**Band gaps for a set of crystals that contain rubidium**

For 10 crystals that contain rubidium, the band gaps were calculated with AM05 using VASP and are given below. Before the present calculations, all structures had been relaxed using PBE. Unlike the other columns, the mean atomic mass is derived directly from the formula rather than calculated.

```
crystal     structure  band gap (eV)  mean atomic mass (u)
CsRbBr8            Pc            2.1                  85.8
RbRuMoAs2       I-4m2            0.0                  86.5
RbAlCuN2        P-4m2            0.0                  40.8
CsRbI8             Pc            1.7                 123.4
RbBiO2           C2/c            2.2                  81.6
CsRbCl8            Pc            2.5                  50.2
CsRbCdSnI6       P2/m            0.8                 121.1
Cs3RbF4          Cmmm            5.3                  70.0
CsRbCdSnI6         Pm            0.8                 121.1
Rb4Cd2CS2      P4/mmm            0.0                  71.4
```

A steady fall of the band gap is found along the series CsRbCl8 2.5 eV, CsRbBr8 2.1 eV, CsRbI8 1.7 eV, where only one element changes down a group. In the present data, the band gap and the mean atomic mass are not related in any evident way. The 6 crystals that contain caesium have a mean band gap of 2.2 eV, against 0.6 eV for the remaining ones.

Band gaps calculated with AM05 are usually smaller than measured ones.